**A table of band gaps for crystals of space group Cm**

This table gives calculated band gaps for 19 crystals of space group Cm. The calculations used PBEsol and were run in VASP 6.6.1. The mean atomic mass is not a calculated result. It follows from the formula.

```
crystal	mean atomic mass (u)	band gap (eV)
PtTeSe	134	0.00
AlGa2InBi3As	123	0.00
ZnPb4SeS4	110	0.85
CrRh10W	105	0.00
PdPtSiGe	101	0.00
Ge5Te4S	91	0.44
Si3Ge3Pb2	90	0.00
Mo4TeSe7	89	0.00
TiSn3Se4S4	71	0.00
AlIn5P6	66	0.90
CsSrCl3	65	4.98
HfVO4	49	0.22
ZrWMoO8	45	2.78
LaTi2RuO6	43	0.00
LaY2Sc3O9	40	3.29
Al5As2P3	38	1.31
RbPTeH2O3	37	2.83
Ca5CdO6	34	2.34
ScAl2GaN4	28	3.01
```

Ordering the crystals by rising mean atomic mass puts them roughly in order of falling band gap. The tendency does not hold for ZnPb4SeS4 and LaTi2RuO6. With 110 u, ZnPb4SeS4 has a higher mean atomic mass than LaTi2RuO6 (43 u), while its band gap, 0.85 eV, is larger than that of LaTi2RuO6 (0.00 eV). AlIn5P6 and CsSrCl3 are almost level in mean atomic mass, at 66 u and 65 u. In band gap they are well apart, at 0.90 eV and 4.98 eV. Band gaps calculated with PBEsol are usually smaller than measured ones.